## Properties of point defects in crystals that contain magnesium: maximum atomic spin moment and gap between filled and empty levels

Calculated values of maximum atomic spin moment and gap between filled and empty levels are given below for 8 point defects in crystals that contain magnesium. All calculations were performed with r2SCAN+D3(BJ)-ATM in the unnamed code. The crystal structures had been relaxed beforehand with PBEsol.

```
crystal     crystal structure                                                                defect  max. spin moment of an atom (μB)  gap between filled and empty levels (eV)
Sr2MgB2S6                C2/m                                             P-doped, cell of 33 atoms                             0.185                                      1.19
Mg3ZnSi4N8                 P1                                      N interstitial, cell of 33 atoms                             0.199                                      1.13
MgZn3O4                    Cm  N-doped, −2.4% biaxial strain in the (11-20) plane, cell of 32 atoms                             0.540                                      0.67
MgGeN2                 Pna2_1                             N vacancy (site 2 of 2), cell of 31 atoms                             0.089                                      0.61
MgZn4Cd3O8                 Cm                                                                25% Cu                             0.649                                      0.46
Mg2VGaP4                  I-4                                          Ga vacancy, cell of 31 atoms                             1.012                                      0.02
Mg3Zn2O5                 R-3m                            Mg vacancy (site 2 of 2), cell of 39 atoms                             0.173                                      0.00
MgZn7O8                  Amm2                                            Ag-doped, cell of 32 atoms                             0.276                                      0.00
```

Among the listed crystals, 4 contain oxygen. Their mean gap between filled and empty levels is 0.28 eV, compared with 0.74 eV for the rest. In these data, the gap between filled and empty levels gives no clear indication of the maximum atomic spin moment.